In this example we look at 10 chlorine-doped crystals. For each of them the table gives the substitution energy, distance to the site's neighbours and change in volume per atom, all calculated with PBEsol using the unnamed code.

```
crystal	crystal structure	defect	substitution energy (eV)	mean distance to neighbours (Å)	change in volume (%)
SnTe	rock salt	Cl-doped, cell of 32 atoms	-0.08	3.16	-0.2
Mg3Pb4Se4S3	R3m	Cl-doped, cell of 42 atoms	-0.42	2.98	-0.3
InP	rock salt	Cl-doped, cell of 32 atoms	-2.06	2.86	1.3
Cd5Te2SeS2	R3m	Cl-doped, cell of 30 atoms	0.35	2.82	2.1
La5Sn3O	I4/mcm	Cl-doped, cell of 36 atoms	3.24	2.71	1.0
ZrTiPb2O6	P4mm	Cl-doped, cell of 30 atoms	3.20	2.53	7.8
K2TaSbO6	Fm-3m	Cl-doped, cell of 40 atoms	4.67	2.31	5.2
Ni3TeO6	R3	Cl-doped, cell of 40 atoms	2.39	2.28	3.2
CdAg2SiS4	Pmn2_1	Cl-doped, cell of 32 atoms	1.12	2.13	3.0
La2Si2O7	P2_1/m	Cl-doped, cell of 44 atoms	5.53	2.09	2.4
```

Of all the crystals listed, Cl-doped ZrTiPb2O6 has the largest change in volume per atom (7.8 %) and Cl-doped Mg3Pb4Se4S3 the smallest (-0.3 %). The change in volume per atom and the distance to the site's neighbours generally move in opposite directions here: where the change in volume per atom is larger, the distance to the site's neighbours is usually smaller. Not every pair follows the trend, however. Cl-doped ZrTiPb2O6 has a larger change in volume per atom than Cl-doped La2Si2O7, with 7.8 % compared with 2.4 %, but its distance to the site's neighbours of 2.53 Å is larger than the 2.09 Å of Cl-doped La2Si2O7. Among the crystals listed, 5 contain oxygen. Their change in volume per atom averages 3.9 %, compared with 1.2 % for the others.